The table lists the density of states at the Fermi level and Poisson's ratio of 9 crystals of space group Cmmm. All values were calculated with PBE in the unnamed plane-wave code.

<table>
<tr><th>crystal</th><th>DOS at the Fermi level (states/eV per atom)</th><th>Poisson's ratio</th></tr>
<tr><td>VWO4</td><td>0.42</td><td>0.279</td></tr>
<tr><td>NbMo</td><td>0.61</td><td>0.346</td></tr>
<tr><td>NbW</td><td>0.62</td><td>0.350</td></tr>
<tr><td>TiWO4</td><td>0.63</td><td>0.297</td></tr>
<tr><td>TaMo</td><td>0.71</td><td>0.345</td></tr>
<tr><td>TaW</td><td>0.77</td><td>0.364</td></tr>
<tr><td>TiMo</td><td>1.20</td><td>0.388</td></tr>
<tr><td>TaNb</td><td>1.43</td><td>0.370</td></tr>
<tr><td>TiNb</td><td>1.75</td><td>0.379</td></tr>
</table>

TiMo has the highest Poisson's ratio in the table, 0.388. The lowest Poisson's ratio belongs to VWO4, with 0.279. Sort the crystals by density of states at the Fermi level. The Poisson's ratio then mostly grows as well. So a higher density of states at the Fermi level tends to mean a higher Poisson's ratio. TiWO4 has a higher density of states at the Fermi level than NbMo (0.63 states/eV per atom against 0.61 states/eV per atom). Yet its Poisson's ratio is lower: 0.297 against 0.346. TaMo and NbW give a second exception. TaMo has the higher density of states at the Fermi level, 0.71 states/eV per atom against 0.62 states/eV per atom. Yet its Poisson's ratio is lower, at 0.345 against 0.350 for NbW.